We calculated mean nearest-neighbour distance, shear modulus and density for 9 crystals that contain copper with SevenNet-l3i5, running SevenNet. The values follow.

| crystal | mean nearest-neighbour distance (Å) | shear modulus (GPa) | density (g/cm³) |
|---|---|---|---|
| NiCu8Ag6Pt (Pm) | 2.61 | 32 | 10.106 |
| Sr2NiCuAs2 (P-6m2) | 2.70 | 30 | 5.569 |
| ScCuTe2 (P3m1) | 2.67 | 17 | 5.749 |
| CuAgSn2 (Pmma) | 2.71 | 11 | 7.848 |
| AlCuRh2 (P4/mmm) | 2.59 | 76 | 9.209 |
| Al5Co2Cu3 (P4/mmm) | 2.54 | 36 | 5.754 |
| AlCoCu2 (Cmmm) | 2.51 | 54 | 7.229 |
| ZnAlCu12Bi2 (P-6m2) | 2.59 | 19 | 9.151 |
| AlCu6Sn (Pmm2) | 2.60 | 29 | 8.169 |

Broadly, mean nearest-neighbour distance falls as shear modulus rises. NiCu8Ag6Pt and ZnAlCu12Bi2 go against this tendency. The shear modulus of NiCu8Ag6Pt is 32 GPa and that of ZnAlCu12Bi2 is 19 GPa, but the mean nearest-neighbour distance of NiCu8Ag6Pt, 2.61 Å, is larger than that of ZnAlCu12Bi2, 2.59 Å. Shear modulus ranges from 11 GPa for CuAgSn2 to 76 GPa for AlCuRh2.